A table of crystals of three elements with their electron–phonon coupling constant, c-axis Drude plasma energy, basal-plane phonon-limited resistivity at 300 K and electron mean free path at 300 K

In this exercise we examine 8 crystals of three elements. The table reports their electron–phonon coupling constant, c-axis Drude plasma energy, basal-plane phonon-limited resistivity at 300 K and electron mean free path at 300 K, each calculated with PBEsol as implemented in the unnamed code.

```
crystal            electron–phonon coupling λ  c-axis Drude plasma energy (eV)  basal-plane phonon-limited resistivity at 300 K (μΩ cm)  electron mean free path at 300 K (nm)
InCuSn (R-3m)                            0.40                              7.6                                                      8.3                                     14
Ga2SbP (R-3m)                            1.26                              7.6                                                     21.6                                      5
ZrHfB2 (P4/mmm)                          0.44                              6.9                                                      9.6                                      8
TiNbC2 (R-3m)                            0.51                              5.9                                                     16.7                                      6
LuRu2Si2 (I4/mmm)                        0.31                              5.5                                                     19.9                                      8
HfNiSi4 (R-3m)                           0.38                              4.1                                                     41.7                                      7
ZrTiC2 (P4/mmm)                          0.24                              3.4                                                     20.9                                     14
TaCuIr2 (P4/mmm)                         0.14                              3.3                                                     10.6                                     27
```

A general tendency may be observed here: the higher the c-axis Drude plasma energy, the larger, as a rule, the electron–phonon coupling constant. Consider, as a counterexample, InCuSn and TiNbC2. The c-axis Drude plasma energy is 7.6 eV for InCuSn and 5.9 eV for TiNbC2, whereas the electron–phonon coupling constant is 0.40 and 0.51, so the electron–phonon coupling constant of InCuSn is smaller despite its higher c-axis Drude plasma energy.